**On the minimum direct gap, electron affinity and ionisation energy of films that contain niobium**

Calculations with r2SCAN in VASP were made for 12 films that contain niobium, and the minimum direct gap, electron affinity and ionisation energy obtained from them are listed below.

```
crystal         crystal structure    film  minimum direct gap (eV)  electron affinity (eV)  ionisation energy (eV)
NbN(110)                   I4_1md   6.1 Å                     0.42                    2.63                    2.93
Nb2O5(110)                   C2/m   7.3 Å                     3.61                    3.96                    7.08
LaNbO4(001)                I4_1/a   5.9 Å                     4.69                    2.38                    7.05
ScNbO4(001)                  P2/c  10.1 Å                     3.47                    3.54                    7.02
Ba2YNbO6(110)               Fm-3m   6.0 Å                     2.78                    2.45                    5.19
HfNbO4(100)               P-42_1m   9.6 Å                     0.62                    3.81                    4.37
NaNbO3(11-20)                 R3c   5.5 Å                     3.84                    2.31                    6.08
NbSi3C4(11-20)                R3m   6.3 Å                     0.47                    4.19                    4.64
NbVO5(010)                     Cm   9.3 Å                     2.06                    5.02                    6.96
NbRuSb(110)          half-Heusler   8.7 Å                     0.34                    4.08                    4.26
LiNbO3(001)                  C2/c   9.8 Å                     3.22                    3.30                    6.52
MgNb2S4(001)                 Pnnm   8.4 Å                     0.17                    4.18                    4.34
```

Where the minimum direct gap was larger, the ionisation energy was mostly higher too. An exception was found in NbN(110) and MgNb2S4(001). Although the minimum direct gap was larger for NbN(110) (0.42 eV) than for MgNb2S4(001) (0.17 eV), the ionisation energy of NbN(110) was lower: 2.93 eV against 4.34 eV.

Averaged over the 8 crystals that contain oxygen, the minimum direct gap came to 3.04 eV, against 0.35 eV for the remaining crystals. Among the crystals of the table, LaNbO4(001) had the largest minimum direct gap, at 4.69 eV, and MgNb2S4(001) the smallest, at 0.17 eV.